Grüneisen parameter, basal-plane thermal expansion coefficient at 300 K and elastic constant C33 for a set of crystals that contain gallium

The table below lists the Grüneisen parameter, basal-plane thermal expansion coefficient at 300 K and elastic constant C33 of 13 crystals that contain gallium, which we calculate with PBEsol in VASP.

| crystal | Grüneisen parameter at 300 K | basal-plane thermal expansion coefficient at 300 K (×10⁻⁶/K) | C33 (GPa) |
|---|---|---|---|
| SrGaSnH (P3m1) | 1.220 | 12.23 | 54 |
| AlGa2Sb3 (P3m1) | 0.623 | 5.22 | 104 |
| Ga2SbAs (R3m) | 0.818 | 7.42 | 121 |
| Ga2BSb3 (P3m1) | 0.836 | 7.11 | 139 |
| AlGa2SbP2 (P3m1) | 0.573 | 4.30 | 143 |
| AlGa2As3 (P3m1) | 0.650 | 5.07 | 143 |
| Ga2InP3 (P3m1) | 0.639 | 4.89 | 158 |
| GaInP2 (P3m1) | 0.618 | 4.82 | 160 |
| GaP (wurtzite) | 0.672 | 4.74 | 188 |
| Ga2PN (R3m) | 0.956 | 7.56 | 250 |
| GaIn2N3 (P-3m1) | 2.680 | 15.02 | 388 |
| GaInN2 (R-3m) | 2.502 | 13.88 | 414 |
| GaAgO2 (R-3m) | 1.410 | 10.71 | 438 |

Crystals with a larger basal-plane thermal expansion coefficient at 300 K tend to have a larger Grüneisen parameter as well, though the relation is not strict. Compared with GaP, AlGa2Sb3 has a larger basal-plane thermal expansion coefficient at 300 K, 5.22 ×10⁻⁶/K against 4.74 ×10⁻⁶/K, but a Grüneisen parameter that is smaller, 0.623 against 0.672. The basal-plane thermal expansion coefficient at 300 K ranges from 4.30 ×10⁻⁶/K for AlGa2SbP2 to 15.02 ×10⁻⁶/K for GaIn2N3. The 3 crystals that contain nitrogen have a mean basal-plane thermal expansion coefficient at 300 K of 12.15 ×10⁻⁶/K, the others a mean of 6.65 ×10⁻⁶/K.